Here are 7 crystals of space group Pmc2_1, each with its formation energy, density of states near the Fermi level, density and lattice parameter a. The numbers come from calculations with LDA, run in the unnamed code.

| crystal | formation energy (eV/atom) | DOS within 0.2 eV of the Fermi level (states/eV per atom) | density (g/cm³) | a (Å) |
|---|---|---|---|---|
| Pt2SiGe | -0.610 | 0.228 | 13.34 | 3.6384 |
| NiPtSi2 | -0.674 | 0.237 | 9.86 | 3.4198 |
| PdPtSi2 | -0.691 | 0.248 | 10.28 | 3.5356 |
| NiPtGe2 | -0.446 | 0.285 | 11.60 | 3.5307 |
| NiPdGe2 | -0.440 | 0.293 | 9.15 | 3.4647 |
| NiIrGe2 | -0.367 | 0.309 | 11.79 | 3.4901 |
| CoNiGe2 | -0.378 | 0.337 | 8.70 | 3.3382 |

The lattice parameter a is largest for Pt2SiGe (3.6384 Å) and smallest for CoNiGe2 (3.3382 Å). Look down the table, and a pattern appears. A larger lattice parameter a generally goes with a higher density. PdPtSi2 and NiIrGe2 go against this tendency. PdPtSi2 has the larger lattice parameter a, 3.5356 Å against 3.4901 Å. Yet its density is lower, 10.28 g/cm³ against 11.79 g/cm³.